Listed here are 19 crystals that contain silicon together with their density, volume per atom and bulk modulus, which were obtained from PET-OMat-S calculations in UPET. No calculation is involved in the mean atomic mass, which follows from the composition given by the formula.

| crystal | structure | mean atomic mass (u) | density (g/cm³) | volume per atom (Å³) | bulk modulus (GPa) |
|---|---|---|---|---|---|
| Cr2WSi6 | C222 | 51 | 6.7 | 12.548 | 210.4 |
| Si5SnC6 | R3 | 28 | 4.0 | 11.358 | 190.2 |
| Co6Ni2SiGe3 | P3m1 | 60 | 8.7 | 11.423 | 189.5 |
| Pd4Pt2Si3 | Amm2 | 100 | 11.3 | 14.641 | 182.8 |
| CoNiPt2Si4 | Pm | 78 | 9.4 | 13.646 | 177.9 |
| LiFe3Co3Si4 | R3m | 42 | 6.1 | 11.561 | 177.1 |
| Hf2CoNi3Si4 | Cm | 70 | 8.7 | 13.493 | 176.0 |
| VW2Si3Ge3 | I4mm | 80 | 9.3 | 14.295 | 175.4 |
| ZrTaSiC | R3m | 78 | 8.6 | 15.142 | 166.4 |
| Ni3Pt5Si7Ge | Pm | 89 | 10.3 | 14.372 | 165.5 |
| NiPd2PtSi4 | Pm | 72 | 8.3 | 14.422 | 155.3 |
| ZrHfSi2 | P2_1/m | 81 | 7.8 | 17.439 | 143.6 |
| Ni2PdPtSi2Ge2 | Pm | 78 | 8.9 | 14.458 | 142.9 |
| CaCoNiSi2 | I-4m2 | 43 | 4.7 | 15.139 | 104.4 |
| CdCu2SiS4 | Aem2 | 49 | 4.1 | 20.014 | 58.8 |
| Si3GeSn2 | Cm | 66 | 4.2 | 25.724 | 58.2 |
| Si3Sn5 | P-43m | 85 | 4.7 | 30.044 | 46.1 |
| Si2GeSn2Pb | P3m1 | 96 | 5.3 | 29.738 | 45.8 |
| SrSi2Sn2 | P-3m1 | 76 | 4.7 | 27.112 | 42.1 |

Crystals with a larger volume per atom tend to have a lower bulk modulus. One deviation concerns Pd4Pt2Si3 and VW2Si3Ge3, where the volume per atom is larger for Pd4Pt2Si3 (14.641 Å³, compared with 14.295 Å³ for VW2Si3Ge3) but the bulk modulus of Pd4Pt2Si3 (182.8 GPa) is higher than that of VW2Si3Ge3 (175.4 GPa). The tendency is also broken by ZrTaSiC and Ni2PdPtSi2Ge2, since ZrTaSiC, despite its larger volume per atom (15.142 Å³, compared with 14.458 Å³ for Ni2PdPtSi2Ge2), has a bulk modulus of 166.4 GPa, which is higher than the 142.9 GPa of Ni2PdPtSi2Ge2. The smallest volume per atom is found for Si5SnC6 (11.358 Å³), the largest volume per atom for Si3Sn5 (30.044 Å³). The 5 crystals that contain tin have a mean volume per atom of 24.795 Å³, compared with 14.471 Å³ for the rest.